Calculations with LDA in SIESTA gave band gap and volume per atom for 7 crystals that contain iodine. The results are listed below.

| crystal | structure | band gap (eV) | volume per atom (Å³) |
|---|---|---|---|
| Ca4BiI5 | I4/mmm | 1.633 | 38.6 |
| MgZnAsI | P3m1 | 0.481 | 27.9 |
| CuI | wurtzite | 1.665 | 26.0 |
| Sb2PIO | P4/nmm | 0.000 | 25.0 |
| NbAsI | P3m1 | 0.000 | 23.0 |
| NbPI | P3m1 | 0.000 | 21.9 |
| WMoP2I2 | P-6m2 | 0.000 | 19.8 |

The volume per atom is largest for Ca4BiI5 (38.6 Å³) and smallest for WMoP2I2 (19.8 Å³). Sorted by band gap, the crystals show a mostly rising volume per atom. A crystal with a larger band gap usually has a larger volume per atom. CuI does not follow this. Its band gap is larger than that of Ca4BiI5, 1.665 eV against 1.633 eV. Yet its volume per atom is smaller: 26.0 Å³ against 38.6 Å³.